The table below lists the maximum atomic spin moments I have calculated so far for 9 crystals of three elements, using PBEsol in GPAW 26.7.0. I list the mean atomic mass for reference. It comes from the chemical formula, not from the calculations.

\begin{tabular}{lrrr}
\hline
crystal & structure & mean atomic mass (u) & max. spin moment of an atom (μB) \\
\hline
MnCoP4 & P2/m & 40 & 0.4 \\
BaMnO3 & P6\_3mc & 48 & 2.7 \\
Fe2CoNi5 & Pmmm & 58 & 2.7 \\
Ce2CuS4 & I4/mmm & 67 & 0.7 \\
CeCoSi & P4/nmm & 76 & 0.5 \\
Y2Mn2Se7 & Fd-3m & 76 & 3.0 \\
Mn2CuPt & F-43m & 92 & 3.4 \\
Rb2MnTe2 & Ibam & 96 & 4.1 \\
MnCoPt6 & Pmm2 & 161 & 3.5 \\
\hline
\end{tabular}

- I find the largest maximum atomic spin moment for Rb2MnTe2, at 4.1 μB, and the smallest maximum atomic spin moment for MnCoP4, at 0.4 μB.
- Broadly, a crystal with a higher mean atomic mass also has a larger maximum atomic spin moment in these results.
- I note an exception in CeCoSi compared with BaMnO3: its mean atomic mass is higher (76 u versus 48 u), while its maximum atomic spin moment is smaller (0.5 μB versus 2.7 μB).
- For the 6 entries that contain manganese, I get a mean maximum atomic spin moment of 2.9 μB. The other crystals give a mean of 1.3 μB.